We calculated the density of states near the Fermi level, lattice parameter b and volume per atom of 6 crystals of space group Pmmn that contain silver with LDA in SIESTA. The results are collected in the table below.

| crystal | DOS within 0.2 eV of the Fermi level (states/eV per atom) | b (Å) | volume per atom (Å³) |
|---|---|---|---|
| Ag3Sn | 0.3 | 5.8896 | 17.695 |
| AlAg3 | 0.3 | 5.6126 | 15.768 |
| AgAu | 0.2 | 4.7173 | 16.549 |
| AgPt | 0.4 | 4.6719 | 15.414 |
| AgPd | 0.5 | 4.5528 | 15.054 |
| CuAg | 0.3 | 4.4059 | 13.749 |

When the crystals are compared by volume per atom, those with a larger volume per atom mostly also have a larger lattice parameter b. Compare AgAu and AlAg3. AgAu has the larger volume per atom, 16.549 Å³ against 15.768 Å³. Its lattice parameter b, however, is smaller: 4.7173 Å against 5.6126 Å.

A slightly too small volume is usual for LDA, and it leads to a slightly too high density.